Data for crystals with the Heusler structure that contain tungsten: degree of spin polarisation near the Fermi level and lattice parameter a

This table holds calculated degree of spin polarisation near the Fermi level and lattice parameter a for 6 crystals with the Heusler structure that contain tungsten. I ran the calculations in GPAW 26.7.0 at the PBEsol level.

```
crystal	degree of spin polarisation (%)	a (Å)
Co2WSi	47	5.7474
AlFe2W	87	5.8079
AlCo2W	46	5.8258
Mn2AlW	61	5.8454
AlCu2W	8	5.9673
CoW2Mo	16	6.1233
```

Where the degree of spin polarisation near the Fermi level is higher, the lattice parameter a tends to be smaller. I note AlFe2W and Co2WSi as one departure from the rule. The degree of spin polarisation near the Fermi level of AlFe2W (87 %) is higher than that of Co2WSi (47 %), and still its lattice parameter a, 5.8079 Å, is larger than 5.7474 Å. The lattice parameter a of CoW2Mo, 6.1233 Å, is the largest in the table, and that of Co2WSi, 5.7474 Å, is the smallest.